The table below gives density, mean nearest-neighbour distance and formation energy for 9 crystals that contain aluminium, all calculated with SevenNet-0 using SevenNet.

```
crystal           density (g/cm³)  mean nearest-neighbour distance (Å)  formation energy (eV/atom)
AlPO4 (P2_1)                2.074                                1.568                     -2.7014
Al3In5O12 (P1)              6.427                                1.979                     -2.0527
Be2AlNi3 (P-3m1)            6.112                                2.277                     -0.5324
AlGa3In6P10 (C2)            4.274                                2.482                     -0.3044
AlGaIn2Se6 (Cm)             5.248                                2.553                     -0.5515
Nb3AlRu8 (R3m)              9.946                                2.661                     -0.0598
AlAgRhRu (F-43m)            9.346                                2.694                     -0.0695
AlGaInSb3 (P1)              5.695                                2.727                     -0.0224
Y2Zr3Al3 (Amm2)             4.900                                2.971                     -0.1927
```

As a rule, the larger the mean nearest-neighbour distance, the higher the formation energy, although the trend is not strict. One case against the trend: for Y2Zr3Al3 the mean nearest-neighbour distance is 2.971 Å and the formation energy is -0.1927 eV/atom, for Nb3AlRu8 the mean nearest-neighbour distance is 2.661 Å and the formation energy is -0.0598 eV/atom. The larger mean nearest-neighbour distance here comes with the lower formation energy. Of all entries, Y2Zr3Al3 has the largest mean nearest-neighbour distance, at 2.971 Å, and AlPO4 has the smallest, at 1.568 Å.